## Results for crystals of three elements: mean nearest-neighbour distance and density

Calculations with MACE-MPA-0+D3(BJ), carried out in MACE, gave the mean nearest-neighbour distance and density of 16 crystals of three elements shown in the table.

| crystal | structure | mean nearest-neighbour distance (Å) | density (g/cm³) |
|---|---|---|---|
| Sb4Te5Se | P2/m | 3.01 | 6.53 |
| NaLi2Sb | P6_3mc | 2.81 | 3.06 |
| AlGa3Sb4 | P-43m | 2.65 | 5.22 |
| Mg2BrCl3 | Pm | 2.53 | 2.78 |
| SrHfO3 | Pnma | 2.17 | 7.64 |
| CrBiO3 | R32 | 2.10 | 7.79 |
| SrTiO3 | P6_3/mmc | 2.09 | 4.91 |
| RbAsO2 | Pbcm | 2.04 | 4.07 |
| Zr3GeO8 | C2/m | 2.00 | 5.39 |
| HfVO4 | P-4m2 | 1.99 | 7.90 |
| HfTiO4 | C2 | 1.94 | 6.24 |
| LiNbO3 | C2/c | 1.94 | 4.06 |
| Li8HfO6 | R-3 | 1.93 | 4.19 |
| HfTiO4 | Pc | 1.92 | 7.39 |
| Si4SnC5 | R3m | 1.90 | 4.24 |
| TaVO5 | Pmm2 | 1.83 | 5.60 |

The data gave no indication that the mean nearest-neighbour distance and the density were related. Of the crystals in the table, Sb4Te5Se had the largest mean nearest-neighbour distance (3.01 Å) and TaVO5 the smallest mean nearest-neighbour distance (1.83 Å). With 1.93 Å and 1.92 Å, Li8HfO6 and HfTiO4 (Pc) hardly differed in mean nearest-neighbour distance. Their density, however, was 4.19 g/cm³ and 7.39 g/cm³.